Below are 10 point defects in crystals that contain niobium with their change in volume per atom and distance to the site's neighbours, all calculated with MACE-MPA-0 using MACE 0.3.16.

```json
[
  {"crystal": "Li2TaNbO6", "crystal structure": "R3", "defect": "Re-doped, cell of 40 atoms", "change in volume (%)": -0.32, "mean distance to neighbours (Å)": 1.961},
  {"crystal": "KNb4O5F", "crystal structure": "P4/mmm", "defect": "N-doped, cell of 33 atoms", "change in volume (%)": 0.40, "mean distance to neighbours (Å)": 2.063},
  {"crystal": "Ta2NbN3", "crystal structure": "P-6", "defect": "C-doped, cell of 36 atoms", "change in volume (%)": 0.39, "mean distance to neighbours (Å)": 2.145},
  {"crystal": "NbVC2", "crystal structure": "P-6m2", "defect": "B-doped, cell of 36 atoms", "change in volume (%)": 0.58, "mean distance to neighbours (Å)": 2.189},
  {"crystal": "TaNb2N3", "crystal structure": "Amm2", "defect": "11.1% W", "change in volume (%)": -0.30, "mean distance to neighbours (Å)": 2.212},
  {"crystal": "NbN", "crystal structure": "WC type", "defect": "Pd-doped, cell of 36 atoms", "change in volume (%)": 0.17, "mean distance to neighbours (Å)": 2.346},
  {"crystal": "NbMoCN", "crystal structure": "P3m1", "defect": "11.1% Sb", "change in volume (%)": 2.65, "mean distance to neighbours (Å)": 2.387},
  {"crystal": "Nb2CrCo3", "crystal structure": "P6_3/mmc", "defect": "16.7% Zn", "change in volume (%)": 0.66, "mean distance to neighbours (Å)": 2.454},
  {"crystal": "NbB2", "crystal structure": "P6/mmm", "defect": "Mo-doped, cell of 24 atoms", "change in volume (%)": -1.16, "mean distance to neighbours (Å)": 2.457},
  {"crystal": "TaNbMo2P4", "crystal structure": "Amm2", "defect": "W-doped, cell of 24 atoms", "change in volume (%)": -0.03, "mean distance to neighbours (Å)": 2.459}
]
```

NbMoCN with 11.1% Sb has the largest change in volume per atom in the table, 2.65 %. Mo-doped NbB2 has the smallest change in volume per atom, −1.16 %. Here the distance to the site's neighbours does not follow the change in volume per atom in any clear pattern.